# Band gap and effective electron mass of crystals that contain lead

For 8 crystals that contain lead, the band gap and effective electron mass were calculated with PBE using FLEUR, and the results are given below. All structures used here had been relaxed beforehand with PBEsol. The band gaps here were calculated with PBE, which usually gives smaller values than measurement.

| crystal | structure | band gap (eV) | electron mass (mₑ) |
|---|---|---|---|
| CdPb3Se3S | R3m | 0.43 | 0.14 |
| CdPbSeS | R3m | 0.59 | 0.21 |
| MgHfTiPbO6 | F-43m | 1.78 | 0.45 |
| CaMoPb2O6 | Fm-3m | 1.79 | 0.71 |
| PbSb2O6 | P-31m | 2.01 | 0.41 |
| CdPbF4 | P4/mmm | 3.01 | 0.48 |
| BaTaAlPbO6 | F-43m | 3.41 | 0.44 |
| BaSrPbF6 | P3m1 | 4.88 | 0.72 |

The calculated effective electron mass was largest for BaSrPbF6 (0.72 mₑ) and smallest for CdPb3Se3S (0.14 mₑ). Crystals with a larger effective electron mass mostly had a larger band gap as well.

One exception was CaMoPb2O6: its effective electron mass was larger than that of BaTaAlPbO6 (0.71 mₑ against 0.44 mₑ), yet its band gap was smaller (1.79 eV against 3.41 eV). Of the entries, 3 contain cadmium. Their mean effective electron mass was 0.28 mₑ, compared with 0.55 mₑ for the others. The effective electron mass of CaMoPb2O6 (0.71 mₑ) was close to that of BaSrPbF6 (0.72 mₑ). Their band gap, however, was clearly different, at 1.79 eV and 4.88 eV.